Crystals that contain silicon: maximum zone-centre phonon frequency without LO shift, density and minimum optical phonon frequency

This table lists the maximum zone-centre phonon frequency without LO shift, density and minimum optical phonon frequency of 13 crystals that contain silicon, calculated with PET-OMat-S in UPET 0.3.1.

| crystal | structure | max. phonon at Γ, no LO shift (cm⁻¹) | density (g/cm³) | min. optical phonon at Γ (cm⁻¹) |
|---|---|---|---|---|
| Si5Sn3C4 | P3m1 | 797.2 | 4.57 | 14 |
| Si7Ge | Amm2 | 496.2 | 2.69 | 90 |
| Si7Ge4Sn3 | Cm | 458.9 | 4.12 | 45 |
| HfTi2MoSi4 | Pm | 442.0 | 6.58 | 138 |
| Ru4SiGe | P-6 | 438.5 | 9.89 | 57 |
| MoSiGe | P2_1/m | 406.9 | 7.17 | 110 |
| Co3PtSi2Sn2 | Pm | 384.4 | 8.97 | 72 |
| TiTaSi2 | Immm | 382.7 | 7.74 | 52 |
| NiPtSi | P3m1 | 364.0 | 11.48 | 93 |
| Mn2Al2GaSi | P4mm | 351.6 | 5.01 | 140 |
| LaZnNi2Si | I4mm | 349.3 | 6.84 | 50 |
| BaSi2 | P4_132 | 329.6 | 4.14 | 53 |
| Pd2Ir2SiGe | P-6m2 | 280.0 | 13.35 | -95 |

These data do not suggest a clear dependence of the maximum zone-centre phonon frequency without LO shift on the minimum optical phonon frequency. Values of the minimum optical phonon frequency lie between -95 cm⁻¹, for Pd2Ir2SiGe, and 140 cm⁻¹, for Mn2Al2GaSi.

Phonon frequencies are listed with imaginary values shown as negative numbers. Any such value means that the structure, as given, is not stable.